This table gives 12 crystals of three elements with their volumes per atom, calculated in UPET 0.3.1 with PET-MAD-S 1.6. The mean atomic mass is fixed by the formula and is not a result of the runs.

```
crystal            mean atomic mass (u)  volume per atom (Å³)
TaBiC2 (P3m1)                    103.49                  17.9
ZnSnTe2 (P-4m2)                  109.82                  36.2
TiAlN2 (I-42d)                    25.72                  11.4
Li2Ag3Au3 (P-3m1)                116.05                  16.6
TaVS5 (I4mm)                      56.03                  31.6
CoBiTe (P2/m)                    131.84                  22.3
NbRuN2 (P-3m1)                    55.50                  10.7
Ti2SiGe3 (P2/c)                   56.95                  15.4
Au2SnSe3 (Imm2)                  124.93                  27.0
LiTaS3 (R3c)                      56.81                  19.0
LaCoO3 (R-3c)                     49.17                  11.0
ZrTiN (Pmn2_1)                    51.03                  14.2
```

ZnSnTe2 has the largest volume per atom at 36.2 Å³. NbRuN2 has the smallest volume per atom at 10.7 Å³. A larger volume per atom generally goes with a higher mean atomic mass here, though not in every case. TaVS5 and Li2Ag3Au3 go against this: TaVS5 has the larger volume per atom (31.6 Å³ against 16.6 Å³) but the lower mean atomic mass (56.03 u against 116.05 u). Volume per atom averages 12.1 Å³ over the 3 crystals that contain nitrogen and 21.9 Å³ over the remaining ones.